The table below lists the formation energy, density, volume per atom and density of states near the Fermi level of 11 crystals that contain tantalum, calculated with PBEsol in VASP.

```
crystal           formation energy (eV/atom)  density (g/cm³)  volume per atom (Å³)  DOS within 0.2 eV of the Fermi level (states/eV per atom)
TiTaNbN3 (P3m1)                        −1.43             10.0                  10.1                                                      0.417
Ta2WC3 (P-3m1)                         −0.38             15.0                  10.7                                                      0.368
TaNbCo6 (P-6m2)                        −0.25             11.3                  11.5                                                      0.953
TaCrAlC (P6_3mc)                       −0.35              9.0                  12.6                                                      0.547
TaCoRu2 (P4/mmm)                       −0.20             13.6                  13.5                                                      1.091
Ti2TaSi6 (C222)                        −0.65              5.9                  14.0                                                      0.299
TaPF (Cmmm)                            −1.05              8.0                  15.9                                                      0.414
Ta6SiGe (Pm-3)                         −0.25             14.9                  16.5                                                      1.044
Ta6PtRh (P4/mmm)                       −0.17             17.1                  16.8                                                      0.824
Ta6Mo (C2/m)                           −0.06             16.2                  17.3                                                      1.091
TaSe4 (P4/mcc)                         −0.54              7.5                  22.0                                                      0.252
```

In general, the density of states near the Fermi level tends to be higher where the formation energy is higher, though not in every case. For TaSe4 (formation energy −0.54 eV/atom, density of states near the Fermi level 0.252 states/eV per atom) and TiTaNbN3 (formation energy −1.43 eV/atom, density of states near the Fermi level 0.417 states/eV per atom), the tendency fails: the higher formation energy belongs to TaSe4, yet its density of states near the Fermi level is lower.